We calculated volume per atom and density for 10 crystals of four elements. The method was PET-OMAD-S. The program was UPET. The results are listed below.

\begin{tabular}{lrr}
\hline
crystal & volume per atom (Å³) & density (g/cm³) \\
\hline
TaMoCN (P3m1) & 10.51 & 11.961 \\
Ba2ZnWO6 (Fm-3m) & 13.27 & 7.756 \\
Ga4In3As5N2 (R3m) & 21.32 & 5.707 \\
GaInSbAs (Pm) & 28.43 & 5.567 \\
BaSr2Ti3O9 (P4/mmm) & 12.03 & 5.521 \\
Ga4AsPN2 (I-42m) & 15.86 & 5.401 \\
AlGa4InAs6 (Cm) & 23.61 & 5.099 \\
GaInAsP (R3m) & 24.08 & 5.008 \\
SrLi3GaTe4 (P-43m) & 30.79 & 4.126 \\
Mg7HgTe2Se6 (Amm2) & 28.12 & 4.059 \\
\hline
\end{tabular}

The density ranges from 4.059 g/cm³ for Mg7HgTe2Se6 to 11.961 g/cm³ for TaMoCN. The densities mostly run against the volumes per atom. A crystal with a larger volume per atom usually has a lower density.

Compare GaInSbAs with AlGa4InAs6. The volume per atom of GaInSbAs, 28.43 Å³, is larger than the 23.61 Å³ of AlGa4InAs6. The density of GaInSbAs, 5.567 g/cm³, is higher than the 5.099 g/cm³ of AlGa4InAs6. This goes against the tendency. The mean atomic mass is 95.31 u for GaInSbAs and 72.52 u for AlGa4InAs6. This difference outweighs the larger volume per atom of GaInSbAs. That is why GaInSbAs is denser than AlGa4InAs6. For the 3 crystals that contain nitrogen, the density averages 7.690 g/cm³. For all others it averages 5.305 g/cm³.